### A table of point defects in crystals that contain selenium with their maximum shift of a host atom and maximum gap near the Fermi level

We list below the maximum shift of a host atom and maximum gap near the Fermi level of 7 point defects in crystals that contain selenium. None of these numbers is measured: all come from PBE+D3(BJ) calculations run in Quantum ESPRESSO.

```json
[
  {"crystal": "Sb2Se3", "crystal structure": "R-3m", "defect": "Se vacancy (3-fold site), cell of 34 atoms", "max. shift of a host atom (Å)": 0.155, "max. gap near the Fermi level (eV)": 0.2},
  {"crystal": "Se", "crystal structure": "P3_121", "defect": "Li interstitial, cell of 28 atoms", "max. shift of a host atom (Å)": 0.206, "max. gap near the Fermi level (eV)": 0.4},
  {"crystal": "In4Se3S", "crystal structure": "P3m1", "defect": "Li interstitial, cell of 33 atoms", "max. shift of a host atom (Å)": 0.222, "max. gap near the Fermi level (eV)": 0.4},
  {"crystal": "GaIn3Se4", "crystal structure": "P3m1", "defect": "Se vacancy (site 3 of 4), cell of 31 atoms", "max. shift of a host atom (Å)": 0.283, "max. gap near the Fermi level (eV)": 0.4},
  {"crystal": "GaIn3Se3S", "crystal structure": "P3m1", "defect": "Se vacancy (site 1 of 3), cell of 31 atoms", "max. shift of a host atom (Å)": 0.288, "max. gap near the Fermi level (eV)": 0.5},
  {"crystal": "SiSe2", "crystal structure": "P2_1/c", "defect": "Si vacancy (site 1 of 2), cell of 23 atoms", "max. shift of a host atom (Å)": 1.156, "max. gap near the Fermi level (eV)": 1.7},
  {"crystal": "In2SeS", "crystal structure": "R3m", "defect": "In vacancy (next to 1 In and 3 Se), cell of 27 atoms", "max. shift of a host atom (Å)": 1.232, "max. gap near the Fermi level (eV)": 0.9}
]
```

Of all the crystals in the table, the Si vacancy in SiSe2 has the largest maximum gap near the Fermi level, 1.7 eV, and the Se vacancy in Sb2Se3 the smallest, 0.2 eV. If we compare two crystals, the one with the larger maximum shift of a host atom will in most cases also have the larger maximum gap near the Fermi level. The In vacancy in In2SeS and the Si vacancy in SiSe2 go against this. Although the In vacancy in In2SeS has the larger maximum shift of a host atom of the two (1.232 Å and 1.156 Å), its maximum gap near the Fermi level of 0.9 eV is smaller than the 1.7 eV of the Si vacancy in SiSe2.